This table holds calculated elastic constant C11, minimum optical phonon frequency, density and elastic constant C12 for 16 crystals of space group R3m that contain nitrogen. The calculations used PET-MAD-S 1.6 as implemented in UPET.

| crystal | C11 (GPa) | min. optical phonon at Γ (cm⁻¹) | density (g/cm³) | C12 (GPa) |
|---|---|---|---|---|
| Hg2NF | 75.36 | 20.2 | 9.3 | 89 |
| B4As2PN | 259.00 | 124.6 | 4.4 | 177 |
| In7P3N4 | 156.86 | 31.0 | 5.8 | 62 |
| Ga3In2As4N | 122.91 | 37.9 | 5.6 | 42 |
| ZrHf4CN4 | 401.08 | 75.0 | 12.2 | 114 |
| Ba2AuN | 39.20 | 44.3 | 7.2 | 44 |
| InBPN | 245.36 | 138.3 | 5.1 | 74 |
| ZnGeN2 | 303.80 | 132.5 | 6.0 | 108 |
| Ga3InSb2N2 | 88.95 | 32.2 | 6.0 | 59 |
| Y2ScInN4 | 321.83 | 94.6 | 6.1 | 95 |
| Al3B2As2N3 | 212.10 | 48.5 | 3.9 | 129 |
| Y2Sc4InN7 | 354.49 | 76.6 | 5.5 | 89 |
| Al4P3N | 158.66 | 95.4 | 2.5 | 69 |
| GaAlN2 | 397.18 | 186.7 | 4.7 | 114 |
| Ga4SbAs4N | 117.08 | 41.5 | 5.5 | 61 |
| Al5P3N2 | 173.04 | 82.7 | 2.6 | 53 |

ZrHf4CN4 has the highest elastic constant C11 in the table (401.08 GPa), and Ba2AuN has the lowest elastic constant C11 (39.20 GPa). A higher elastic constant C12 mostly goes with a higher elastic constant C11 in this table. Compare Hg2NF and Al5P3N2: elastic constant C12 89 GPa against 53 GPa, elastic constant C11 75.36 GPa against 173.04 GPa. Despite the higher elastic constant C12, Hg2NF has the lower elastic constant C11. Al3B2As2N3 compared with Y2Sc4InN7 is an exception too. Although the elastic constant C12 of Al3B2As2N3 is higher (129 GPa against 89 GPa), its elastic constant C11 is lower: 212.10 GPa against 354.49 GPa.